The following table presents the band gap and effective electron mass of 9 crystals of four elements, as calculated with PBE+D3(BJ) using VASP 6.6.1. The calculations rest on crystal structures obtained beforehand by relaxation with PBE. It is well established that PBE+D3(BJ) usually underestimates band gaps relative to measurement.

```
crystal,band gap (eV),electron mass (mₑ)
NaBiSeS (Pmn2_1),0.917,0.32
BaSr3Cl4F4 (I4mm),5.758,0.60
CsRbSn2Br6 (P4/mmm),0.652,0.14
Cs2Au2I3Br3 (Fmm2),0.597,0.21
Ba3SrCl4F4 (I4mm),5.502,0.60
Cs2Au2I5Br (Fmm2),0.672,0.24
Mg2Ge2AsP3 (C2),1.306,0.14
BaSrCl2F2 (Imma),5.686,0.59
Cs2GaAgCl6 (P-3m1),2.344,0.73
```

Crystals with a larger effective electron mass generally have a larger band gap as well, although the relation is not strict. Cs2Au2I5Br and Mg2Ge2AsP3 do not follow the tendency. The effective electron mass is 0.24 mₑ for Cs2Au2I5Br and 0.14 mₑ for Mg2Ge2AsP3, so larger for Cs2Au2I5Br, while the band gap of Cs2Au2I5Br (0.672 eV) is smaller than that of Mg2Ge2AsP3 (1.306 eV).